The volume per atom, effective electron mass and electronic permittivity given below for 7 crystals that contain aluminium were obtained from LDA calculations performed with the unnamed plane-wave code.

| crystal | volume per atom (Å³) | electron mass (mₑ) | electronic relative permittivity |
|---|---|---|---|
| Al2AsP (P3m1) | 21.14 | 0.3 | 8.865 |
| Al2AsP (R3m) | 21.14 | 0.3 | 8.851 |
| Al3AsP2 (P3m1) | 20.77 | 0.3 | 8.672 |
| Al2GaP3 (P3m1) | 19.91 | 0.3 | 9.074 |
| ScAl2InN4 (Pmmm) | 10.07 | 0.3 | 7.200 |
| ScAlO3 (P6_3/mmc) | 10.02 | 1.3 | 4.085 |
| AlGaO3 (R3c) | 8.84 | 0.4 | 3.766 |

Al2GaP3 shows the highest electronic permittivity of all entries, 9.074. At the other end of the range lies AlGaO3, with 3.766. As a rule, though not in every case, the volume per atom is larger for crystals whose electronic permittivity is higher. Al2GaP3 and Al2AsP (R3m) depart from this trend: Al2GaP3 has the higher electronic permittivity (9.074 against 8.851), yet its volume per atom is smaller (19.91 Å³ against 21.14 Å³). The 4 crystals that contain phosphorus have a mean electronic permittivity of 8.866, compared with 5.017 for the remainder.